Each row is one of 6 crystals of space group P6_3/mmc. The mean nearest-neighbour distance and shear modulus come from calculations with PBE+D3(BJ). The program was CP2K 2026.2.

| crystal | mean nearest-neighbour distance (Å) | shear modulus (GPa) |
|---|---|---|
| GaInO3 | 2.013 | 72.35 |
| SrAgAs | 2.852 | 35.43 |
| CaAgAs | 2.778 | 33.31 |
| AlInS3 | 2.417 | 32.64 |
| AlInSe3 | 2.560 | 21.65 |
| Li3Ag | 2.745 | 15.83 |

GaInO3 has the highest shear modulus in the table, at 72.35 GPa. Li3Ag has the lowest shear modulus, at 15.83 GPa. Sorting by mean nearest-neighbour distance does not sort by shear modulus. In this set they seem unrelated.